Calculated values (PBE, Quantum ESPRESSO) of the band gaps for 7 crystals of space group P-42_1m that contain oxygen follow. All calculations use structures relaxed earlier with PBEsol. Mean atomic mass comes from the formula alone, not from the calculations.

| crystal | mean atomic mass (u) | band gap (eV) |
|---|---|---|
| TiVO4 | 27.1 | 0.0 |
| NbAlO4 | 30.6 | 2.7 |
| VCrWO6 | 42.5 | 0.0 |
| TiGeO4 | 30.7 | 1.6 |
| AlBiO4 | 50.0 | 0.6 |
| ZrGeO4 | 38.0 | 2.6 |
| HfGeO4 | 52.5 | 2.6 |

Knowing the mean atomic mass of a crystal in this table says little about its band gap. The 3 crystals that contain germanium have a mean band gap of 2.3 eV, the others one of 0.8 eV. The mean atomic mass hardly separates NbAlO4 (30.6 u) from TiGeO4 (30.7 u). Their band gap does: 2.7 eV against 1.6 eV. Measured band gaps are usually larger than those calculated with PBE.